In this example we look at 8 crystals that contain hafnium. For each of them the table gives the density, density of states near the Fermi level and volume per atom, all calculated with rev-vdW-DF2 using VASP.

| crystal | structure | density (g/cm³) | DOS within 0.2 eV of the Fermi level (states/eV per atom) | volume per atom (Å³) |
|---|---|---|---|---|
| Hf2Pd | antifluorite | 11.774 | 1.49 | 21.786 |
| HfTeS | P2_1/m | 6.909 | 0.13 | 27.089 |
| HfPt2Se6 | P-3m1 | 8.608 | 0.12 | 22.344 |
| HfTiNbN3 | I4mm | 9.351 | 0.36 | 10.693 |
| Hf2VSe6 | P-3m1 | 7.026 | 0.30 | 23.157 |
| HfPtMoSe6 | R3 | 7.784 | 0.79 | 22.360 |
| HfMoTe2S2 | P3m1 | 7.053 | 0.42 | 23.300 |
| Hf2TiTe6 | P-3m1 | 7.547 | 0.39 | 28.614 |

Of all the crystals listed, Hf2Pd has the highest density (11.774 g/cm³) and HfTeS the lowest (6.909 g/cm³). There is a clear inverse trend between the density and the volume per atom. On the whole, the crystals with a higher density show a smaller volume per atom.

The comparison of Hf2TiTe6 with Hf2VSe6 goes against the trend. Although Hf2TiTe6 has the higher density of the two, 7.547 g/cm³ rather than 7.026 g/cm³, its volume per atom is larger: 28.614 Å³ against 23.157 Å³. It may seem surprising that Hf2TiTe6 is denser than Hf2VSe6 when its volume per atom is larger. The reason is simply that its mean atomic mass, 130.05 u, is higher than that of Hf2VSe6, 97.97 u. Because density is this mass divided by the volume per atom, the heavier atoms more than make up for the extra room. The mean density is 7.170 g/cm³ for the 3 crystals that contain tellurium and 8.909 g/cm³ for the crystals that remain.